Values of density of states near the Fermi level and net spin moment per atom for 8 crystals of three elements are given below. They were computed with CP2K using PBE.

| crystal | structure | DOS within 0.2 eV of the Fermi level (states/eV per atom) | net moment per atom (μB) |
|---|---|---|---|
| MnCuAs | P4/nmm | 0.26 | 0.00 |
| NiBiO3 | R3c | 0.23 | 0.19 |
| FeNiB2 | Amm2 | 0.33 | 0.33 |
| MnFeGe4 | I422 | 0.52 | 0.50 |
| MgFeO2 | P4/mmm | 0.40 | 0.78 |
| FeBC | P6_3mc | 0.32 | 0.92 |
| Fe3RuN | C2 | 0.85 | 1.40 |
| Mn4CoNi5 | P4/mmm | 0.82 | 2.03 |

Crystals with a larger net spin moment per atom tend to have a higher density of states near the Fermi level. The tendency does not hold for FeBC compared with MnFeGe4. Although FeBC has the larger net spin moment per atom (0.92 μB, against 0.50 μB for MnFeGe4), its density of states near the Fermi level of 0.32 states/eV per atom is lower than the 0.52 states/eV per atom of MnFeGe4. Net spin moment per atom ranges from 0.00 μB for MnCuAs to 2.03 μB for Mn4CoNi5.